## Summary of maximum atomic spin moment, formation energy and lattice parameter a for crystals of space group Im-3 that contain oxygen

The table lists the maximum atomic spin moment, formation energy and lattice parameter a of 8 crystals of space group Im-3 that contain oxygen, calculated with PBE+U in VASP 6.6.1. Unlike the other values, the mean atomic mass was not calculated but taken from the formula.

```
crystal      max. spin moment of an atom (μB)  mean atomic mass (u)  formation energy (eV/atom)  a (Å)
BaMn3Cr4O12                              3.96                  35.1                      -2.272   7.55
BaMn7O12                                 4.01                  35.7                      -2.105   7.59
KMn7O12                                  3.98                  30.8                      -1.939   7.48
Mn4Cr3PbO12                              3.87                  38.7                      -1.895   7.55
CaMn4Ni3O12                              3.05                  31.4                      -1.769   7.32
MgMn3Cr4O12                              3.96                  29.5                      -2.178   7.43
YMn4Ni3O12                               3.35                  33.8                      -1.900   7.37
LaCo7O12                                 1.96                  37.2                      -1.596   7.22
```

The lattice parameter a is largest for BaMn7O12, with 7.59 Å, and smallest for LaCo7O12, with 7.22 Å. On the whole, the lattice parameter a is larger where the maximum atomic spin moment is larger, although the tendency is not strict. An exception is seen for KMn7O12 and BaMn3Cr4O12: KMn7O12 has the larger maximum atomic spin moment of the two (3.98 μB against 3.96 μB), yet its lattice parameter a is smaller (7.48 Å against 7.55 Å).